This brief covers 10 crystals of space group R3. For each, it gives elastic constant C33 and Debye temperature. The values come from SevenNet-0 calculations run in SevenNet.

```
crystal    C33 (GPa)  elastic Debye temperature (K)
ScAl3O6          336                            821
Mg2ZrTiO6        225                            585
HfZn2SiO6        290                            561
Al3BiO6          258                            558
ScGa3O6          279                            552
ScIn3O6          197                            429
Co8Si3Ge5        249                            401
Fe2RuBiO6        141                            337
GaInBi2O6        122                            294
La5YO9           127                            279
```

The trend is positive. A higher Debye temperature usually comes with a higher elastic constant C33. Compare Mg2ZrTiO6 with ScGa3O6. The Debye temperature of Mg2ZrTiO6 is higher, at 585 K against 552 K. The elastic constant C33 of Mg2ZrTiO6 is lower, at 225 GPa against 279 GPa. This breaks the trend. At the top of the Debye temperature range is ScAl3O6, with 821 K. At the bottom is La5YO9, with 279 K.